### Distance to the site's neighbours, change in volume per atom and maximum gap near the Fermi level calculated for zirconium-doped crystals

Here we turn to 10 zirconium-doped crystals, whose distance to the site's neighbours, change in volume per atom and maximum gap near the Fermi level were calculated with r2SCAN+D3(BJ). All calculations were made in the unnamed code, and the table below sets out the results.

| crystal | crystal structure | defect | mean distance to neighbours (Å) | change in volume (%) | max. gap near the Fermi level (eV) |
|---|---|---|---|---|---|
| V2O5 | Pmmn | Zr-doped, cell of 28 atoms | 2.07 | 0.991 | 1.409 |
| HfNb3O6 | R-3 | Zr-doped, cell of 40 atoms | 2.10 | 0.165 | 1.243 |
| In2Si2O7 | C2/m | Zr-doped, cell of 44 atoms | 2.11 | 1.073 | 3.643 |
| Y3Sc4N7 | R3m | Zr-doped, cell of 42 atoms | 2.27 | -1.108 | 0.349 |
| Al2PBrCl2 | P2/m | Zr-doped, cell of 24 atoms | 2.56 | 2.144 | 1.113 |
| SnS2 | R-3m | Zr-doped, cell of 36 atoms | 2.58 | 0.168 | 1.028 |
| SrTiO3 | I4/mcm | Zr-doped, cell of 40 atoms | 2.59 | -1.477 | 2.971 |
| SnSe2 | CdI2 type | Zr-doped, cell of 27 atoms | 2.72 | 0.419 | 0.731 |
| GaSb | zinc blende | Zr-doped, cell of 32 atoms | 2.80 | 1.833 | 0.501 |
| InSb | zinc blende | Zr-doped, cell of 32 atoms | 2.82 | 0.851 | 0.512 |

Between the distance to the site's neighbours and the change in volume per atom no clear relation can be seen in this table. The distance to the site's neighbours of Zr-doped Al2PBrCl2 (2.56 Å) is close to that of Zr-doped SrTiO3 (2.59 Å). Their change in volume per atom, however, differs clearly, 2.144 % against -1.477 %. The change in volume per atom spans a range from -1.477 % for Zr-doped SrTiO3 up to 2.144 % for Zr-doped Al2PBrCl2.